Each row of the table is one of 7 crystals of space group Amm2 that contain germanium. The columns give the formation energy, density and volume per atom from BEEF-vdW calculations. VASP 6.6.1 was used for all of them.

```
crystal      formation energy (eV/atom)  density (g/cm³)  volume per atom (Å³)
W2SiGe3                            0.04           11.327                 14.99
W2Si3Ge                           −0.18           10.327                 14.06
Ti2TaPd3Ge3                       −0.51            9.352                 16.06
Ti2Pd3MoGe3                       −0.43            8.475                 15.87
BaSrCu2Ge6                        −0.32            6.061                 21.58
CdAu2GeS4                         −0.15            5.993                 24.49
La2SiGe                           −0.76            5.924                 26.53
```

The highest density in the table is that of W2SiGe3. The lowest is that of La2SiGe. Look at the density and the volume per atom side by side. Where the density is higher, the volume per atom is mostly smaller. Compare W2SiGe3 with W2Si3Ge. The density of W2SiGe3 is higher, 11.327 g/cm³ against 10.327 g/cm³. But the volume per atom of W2SiGe3 is larger, 14.99 Å³ against 14.06 Å³. Density is mean atomic mass divided by volume per atom. W2SiGe3 has the larger volume per atom. But its mean atomic mass is 102.28 u, compared with 87.43 u for W2Si3Ge. That heavier mass makes W2SiGe3 the denser crystal.

These results do not tell us which crystals can be made. Some of the crystals exist only on paper.